Computed values of Poisson's ratio and Debye temperature for crystals of space group R3m that contain sulfur

Listed below are 18 crystals of space group R3m that contain sulfur with their Poisson's ratio and Debye temperature, as computed with PBEsol in the unnamed plane-wave code. The mean atomic mass is not a result of the calculations. It follows from the chemical formula. Calculations of this kind do not establish whether all of these crystals can be synthesized, and some of them exist only hypothetically.

```
crystal       Poisson's ratio  elastic Debye temperature (K)  mean atomic mass (u)
Zn5TeSeS3               0.306                         297.89                 62.97
Li3TaSe3S               0.267                         140.27                 58.84
Cd3HgTe3S               0.354                         159.30                119.08
Sn4TeSeS6               0.251                         246.34                 72.81
CuGePS                  0.299                         380.64                 49.80
ZnAlAsS                 0.282                         368.07                 49.84
TaCu3SeS3               0.242                         268.94                 68.34
MgBe3SeS3               0.294                         472.44                 28.31
Zn5Te2Se2S              0.301                         259.41                 77.21
SnPbSeS                 0.263                         239.90                109.24
Cu3AsSeS3               0.360                         285.22                 55.09
Zn2CdHgS4               0.349                         244.69                 71.50
In4CdSb4S               0.306                         195.59                109.08
ZnHgSeS                 0.348                         208.46                 94.25
LiCSN                   0.357                         237.72                 16.25
Cu3AgGe4P4S4            0.322                         338.67                 52.57
ZnS                     0.310                         354.91                 48.72
Zn2Cd3Te3S2             0.347                         193.65                 91.49
```

The Debye temperature ranges from 140.27 K for Li3TaSe3S to 472.44 K for MgBe3SeS3. In general, the mean atomic mass is lower where the Debye temperature is higher.

Contrary to this tendency, the mean atomic mass of Zn5TeSeS3 (62.97 u) is higher than that of LiCSN (16.25 u), even though the Debye temperature of Zn5TeSeS3 (297.89 K) is higher than that of LiCSN (237.72 K). The mean Debye temperature is 198.31 K for the 4 crystals that contain cadmium and 292.78 K for the rest. SnPbSeS and LiCSN have nearly the same Debye temperature (239.90 K and 237.72 K) but clearly different values of mean atomic mass (109.24 u and 16.25 u).